**Computed band gaps for crystals of two elements**

Using G0W0@LDA as implemented in ABINIT, we computed the band gaps of 8 crystals of two elements. The table below summarizes these values. The crystal structures used here had been relaxed beforehand with a different method, r2SCAN. The column for mean atomic mass is derived from each formula and does not depend on the calculations.

| crystal | structure | mean atomic mass (u) | band gap (eV) |
|---|---|---|---|
| SiGe | P-6m2 | 50.36 | 0.737 |
| CdS | zinc blende | 72.23 | 2.080 |
| GeC | zinc blende | 42.32 | 2.491 |
| SnO2 | rutile | 50.24 | 2.698 |
| HfO2 | rutile | 70.16 | 5.899 |
| KBr | CsCl type | 59.50 | 6.303 |
| RbBr | CsCl type | 82.69 | 6.340 |
| RbN3 | P4/mmm | 31.87 | 6.537 |

The data give no clear sign that the mean atomic mass depends on the band gap in this set. The band gap of KBr (6.303 eV) is close to that of RbBr (6.340 eV), whereas their mean atomic mass is clearly different (59.50 u and 82.69 u). The band gap ranges from 0.737 eV for SiGe up to 6.537 eV for RbN3.